Crystals of space group P-6m2 compared by density of states near the Fermi level and net spin moment per atom

For this comparison I took 9 crystals of space group P-6m2 and calculated their density of states near the Fermi level and net spin moment per atom with PBEsol, using GPAW.

\begin{tabular}{lrr}
\hline
crystal & DOS within 0.2 eV of the Fermi level (states/eV per atom) & net moment per atom (μB) \\
\hline
Ti2Se2O & 0.981 & 0.17 \\
Mn6GePb & 1.078 & 1.20 \\
FeCo2 & 1.616 & 1.33 \\
Ru4SiGe & 1.341 & 0.19 \\
CoW6Mo & 1.246 & 0.10 \\
In3Ni4Au & 1.051 & 0.22 \\
Co6NiPt & 0.674 & 1.37 \\
LaFeNi4 & 1.005 & 0.63 \\
TiCo2Pt2Ge & 0.795 & 0.30 \\
\hline
\end{tabular}

The densities of states near the Fermi level range from 0.674 states/eV per atom for Co6NiPt up to 1.616 states/eV per atom for FeCo2. Knowing the net spin moment per atom of a crystal in this table does not help much in guessing its density of states near the Fermi level. Splitting the table in two, I get a mean density of states near the Fermi level of 0.910 states/eV per atom for the 3 crystals that contain nickel and of 1.176 states/eV per atom for the rest.